## Calculated product of resistivity and mean free path, basal-plane Drude plasma energy, volume per atom and formation energy for crystals that contain indium

Product of resistivity and mean free path, basal-plane Drude plasma energy, volume per atom and formation energy of 15 crystals that contain indium, from r2SCAN calculations in the unnamed plane-wave code.

```
crystal,resistivity × mean free path (×10⁻¹⁶ Ω m²),basal-plane Drude plasma energy (eV),volume per atom (Å³),formation energy (eV/atom)
InAuPd2 (P4/mmm),24.398,3.6,16.62,-0.48
InAuPd2Sn (P3m1),11.183,6.8,19.31,-0.41
In2Au2Pd (P-3m1),10.063,7.4,20.50,-0.28
In4NiAu (P4/mmm),10.848,7.3,21.49,-0.25
In2Ni3Sn (P-6m2),13.122,3.0,17.00,-0.24
In2AgAu2 (P-3m1),15.058,6.5,21.21,-0.22
Ga2InAsN2 (P3m1),61.792,2.4,16.31,-0.14
In3NiCu (P3m1),16.032,6.1,18.25,-0.13
Nb3In (P4/mmm),15.581,4.2,18.86,-0.09
InCuAg2 (I-4m2),8.639,8.8,16.89,0.03
In2Ni3Ag (P6/mmm),9.681,4.2,16.68,0.05
GaInAg2 (P4/mmm),8.264,9.4,18.79,0.05
In2CuAg (P3m1),9.342,8.3,19.78,0.15
InCu2Ag (P-6m2),9.489,8.1,17.73,0.20
InCu2N (R-3m),8.796,7.5,13.50,0.51
```

On the whole, the higher the basal-plane Drude plasma energy, the smaller the product of resistivity and mean free path. For InAuPd2Sn the basal-plane Drude plasma energy is higher than for In2Ni3Ag (6.8 eV, 4.2 eV), but the product of resistivity and mean free path is larger (11.183 ×10⁻¹⁶ Ω m², 9.681 ×10⁻¹⁶ Ω m²). A further exception: although the basal-plane Drude plasma energy of In3NiCu (6.1 eV) is higher than that of In2Ni3Sn (3.0 eV), the product of resistivity and mean free path of In3NiCu (16.032 ×10⁻¹⁶ Ω m²) is larger than that of In2Ni3Sn (13.122 ×10⁻¹⁶ Ω m²). Product of resistivity and mean free path is largest for Ga2InAsN2 (61.792 ×10⁻¹⁶ Ω m²) and smallest for GaInAg2 (8.264 ×10⁻¹⁶ Ω m²).